### Crystals that contain gallium: longitudinal speed of sound, Poisson's ratio, bulk modulus and mean nearest-neighbour distance

The table lists the longitudinal speed of sound, Poisson's ratio, bulk modulus and mean nearest-neighbour distance of 11 crystals that contain gallium, calculated with PET-OMat-S in UPET.

```
crystal              longitudinal speed of sound (km/s)  Poisson's ratio  bulk modulus (GPa)  mean nearest-neighbour distance (Å)
AlGaPN (Pmn2_1)                                   7.012           0.2565                 104                                 2.04
Li2AlGaGe2 (F-43m)                                5.654           0.1890                  61                                 2.60
YGaN2 (P-4m2)                                     5.652           0.3684                 120                                 2.09
Al3GaSb2As2 (P-4m2)                               4.847           0.2544                  56                                 2.57
AlGaS3 (Cc)                                       4.526           0.1846                  28                                 2.25
Ga2InSbN2 (Imm2)                                  4.509           0.2868                  77                                 2.18
Ga4Sb2AsP (P-42m)                                 4.438           0.2337                  53                                 2.51
Ga2BSb2As (Imm2)                                  4.418           0.2583                  60                                 2.36
Ga2InSb3 (P3m1)                                   3.591           0.2663                  40                                 2.72
Ga4Bi2AsP (Cm)                                    3.585           0.2747                  45                                 2.52
Ga12Mo (Im-3)                                     1.784           0.1327                   9                                 2.79
```

Highest value of bulk modulus: YGaN2, 120 GPa. Lowest value: Ga12Mo, 9 GPa. The bulk modulus and the longitudinal speed of sound tend to rise together. An exception: Ga2BSb2As, with a higher bulk modulus than AlGaS3 (60 GPa against 28 GPa), has a longitudinal speed of sound of 4.418 km/s, which is lower than the 4.526 km/s of AlGaS3. For the 3 crystals that contain nitrogen, the bulk modulus averages 100 GPa, compared with 44 GPa for all others.